Point defects in crystals that contain indium and their calculated substitution energy and distance to the site's neighbours

The table below lists the substitution energy and distance to the site's neighbours of 7 point defects in crystals that contain indium, all calculated with PBE in SIESTA.

| crystal | crystal structure | defect | substitution energy (eV) | mean distance to neighbours (Å) |
|---|---|---|---|---|
| GaInAsN | P3m1 | Si-doped, cell of 36 atoms | −1.1 | 1.7933 |
| InN | zinc blende | Mg-doped, cell of 32 atoms | −0.3 | 2.1312 |
| Ga2In5P7 | Imm2 | Sn-doped, cell of 28 atoms | 1.1 | 2.6293 |
| NaInRe2O8 | I-4 | N-doped, cell of 24 atoms | 3.5 | 1.7607 |
| Sc2InN3 | P-3m1 | C-doped, cell of 24 atoms | 3.6 | 2.3041 |
| InGaZnO4 | R3m | N-doped, cell of 28 atoms | 4.5 | 2.0098 |
| InHO2 | Pmn2_1 | P-doped, cell of 32 atoms | 5.5 | 1.9104 |

If the crystals are sorted by distance to the site's neighbours, their substitution energy shows no clear pattern. Si-doped GaInAsN and N-doped NaInRe2O8 have nearly the same distance to the site's neighbours (1.7933 Å and 1.7607 Å), but clearly different values of substitution energy, −1.1 eV and 3.5 eV. Among the entries, 3 crystals contain oxygen. Their substitution energy averages 4.5 eV, while the others average 0.8 eV.

Each defect is neutral, and its energy is given for atoms exchanged with the pure elements.